## Crystals of four elements and their calculated mean nearest-neighbour distance and bulk modulus

Gathered in the table are 14 crystals of four elements, together with their mean nearest-neighbour distance and bulk modulus as calculated with UPET using PET-OMAD-S.

```
crystal      structure  mean nearest-neighbour distance (Å)  bulk modulus (GPa)
GeSnTeSe           R3m                               2.8611               39.81
GaInHgTe4          I-4                               2.6966               29.15
GaIn3Bi2As2        R3m                               2.6769               43.31
ZrNb2RuSi4          Pm                               2.5139              175.60
GaInSbP           Pmm2                               2.5133               55.68
HfTi2TaSi8          Pm                               2.5105              139.73
PdPt3Si3Ge          Pm                               2.4365              173.13
Mg3Zn4Se5S2        R3m                               2.4335               57.35
InCuSn2P4          I-4                               2.3668               71.48
Al4Ga4P7N           Cm                               2.2499               85.74
Be2GeSnP4          I-4                               2.2254               79.66
TaNb4CN4         P-6m2                               2.2063              293.12
ZrHfMo4N6         P312                               2.1839              307.45
HfTa2Si3C6        P3m1                               1.9597              193.48
```

Taken together, the entries show the mean nearest-neighbour distance falling as the bulk modulus grows in most cases, so that a higher bulk modulus mostly goes with a smaller mean nearest-neighbour distance. One departure from the trend concerns ZrNb2RuSi4 and InCuSn2P4. Although the bulk modulus of ZrNb2RuSi4 is higher, at 175.60 GPa compared with 71.48 GPa, its mean nearest-neighbour distance is larger, 2.5139 Å against 2.3668 Å. Another case runs against the tendency. Although the bulk modulus of PdPt3Si3Ge (173.13 GPa) is higher than that of Be2GeSnP4 (79.66 GPa), its mean nearest-neighbour distance, at 2.4365 Å, is larger than the 2.2254 Å found for Be2GeSnP4. At one end of the range of mean nearest-neighbour distances stands GeSnTeSe with 2.8611 Å, at the other HfTa2Si3C6 with 1.9597 Å.